In this example, 7 point defects in crystals that contain silicon are compared. Their defect formation energy, maximum shift of a host atom and maximum atomic spin moment were calculated with PBE, using VASP.

| crystal | crystal structure | defect | defect formation energy (eV) | max. shift of a host atom (Å) | max. spin moment of an atom (μB) |
|---|---|---|---|---|---|
| Zr2SiGeO8 | Cmm2 | Zr vacancy (site 2 of 2), cell of 23 atoms | 14.68 | 0.160 | 0.470 |
| SiO2 | Pbcn | Si vacancy, cell of 23 atoms | 12.95 | 0.161 | 0.455 |
| Mg4SiGeO8 | Ima2 | Mg vacancy (site 3 of 4), cell of 27 atoms | 8.46 | 0.213 | 0.433 |
| Si3N4 | P31c | N interstitial, cell of 29 atoms | 6.99 | 0.439 | 0.345 |
| SiC | P6_3mc | Si vacancy (site 1 of 2), +1.2% biaxial strain in the (0001) plane, cell of 31 atoms | 6.83 | 0.280 | 0.000 |
| Mg2SiSnN4 | I-4 | Mg vacancy (site 1 of 2), cell of 31 atoms | 5.30 | 0.204 | 0.330 |
| VNiSi | half-Heusler | V interstitial, cell of 25 atoms | 0.39 | 0.092 | 1.033 |

The maximum shift of a host atom ranges from 0.092 Å for the V interstitial in VNiSi to 0.439 Å for the N interstitial in Si3N4. In general, the maximum shift of a host atom tends to be smaller where the maximum atomic spin moment is larger. This is a tendency, not a strict rule. Not all crystals follow the trend, as the Mg vacancy in Mg4SiGeO8 and the Mg vacancy in Mg2SiSnN4 show. The maximum atomic spin moment is larger for the Mg vacancy in Mg4SiGeO8 (0.433 μB versus 0.330 μB), but the maximum shift of a host atom of the Mg vacancy in Mg4SiGeO8, 0.213 Å, is larger than that of the Mg vacancy in Mg2SiSnN4, 0.204 Å. All defects considered here are neutral. Their energies refer to atoms exchanged with the pure elements.